Listed below are 13 crystals of space group P3m1 together with their lattice parameter a and formation energy. The values come from rev-vdW-DF2 calculations performed in VASP.

```
crystal       a (Å)  formation energy (eV/atom)
Ga3B3As2N4   2.7745                        0.20
Ti2Ge2SnC    3.1375                        0.16
Mo2TeSe3     3.3598                       −0.56
Ta2W2TeSe7   3.4039                       −0.60
TiPbCO       3.4202                       −0.58
TiSeS        3.4493                       −1.32
ReMoTe3S     3.4782                       −0.14
Ti3MoTe4Se4  3.5348                       −0.71
VPt2Se3S3    3.5725                       −0.51
GeSn8C7      3.6330                        0.76
GaGe2SbS5    3.7668                       −0.42
GaGeBi3Te7   4.3060                       −0.18
Cd2PI        4.3926                       −0.30
```

Comparing the formation energy with the lattice parameter a across the table reveals no consistent pattern. The highest formation energy in the table belongs to GeSn8C7 (0.76 eV/atom), and the lowest to TiSeS (−1.32 eV/atom). Of the crystals in the table, 5 contain selenium. Their mean formation energy is −0.74 eV/atom, while that of the rest is −0.06 eV/atom.